Computed longitudinal speed of sound, Poisson's ratio and Young's modulus for crystals that contain selenium

We collect here the longitudinal speed of sound, Poisson's ratio and Young's modulus of 6 crystals that contain selenium. rVV10 calculations in VASP 6.6.1 provide every value.

| crystal | structure | longitudinal speed of sound (km/s) | Poisson's ratio | Young's modulus (GPa) |
|---|---|---|---|---|
| GeSe | rock salt | 4.581 | 0.20 | 99.9 |
| GeSe | NiAs type | 4.217 | 0.27 | 74.4 |
| GeSnSe2 | P4/mmm | 4.171 | 0.24 | 81.4 |
| Ge4SeS3 | R3m | 4.103 | 0.26 | 58.5 |
| PdSe2 | Pa-3 | 3.911 | 0.40 | 48.5 |
| PdSeS | P2_1/c | 3.539 | 0.30 | 52.5 |

As a rule, the crystals with the higher Young's modulus show the lower Poisson's ratio. Compare GeSe (NiAs type) with Ge4SeS3: the Young's modulus of GeSe (NiAs type), 74.4 GPa, exceeds that of Ge4SeS3, 58.5 GPa, yet the Poisson's ratio of GeSe (NiAs type), 0.27, is higher than the 0.26 of Ge4SeS3. The Young's modulus ranges from 48.5 GPa for PdSe2 to 99.9 GPa for GeSe (rock salt).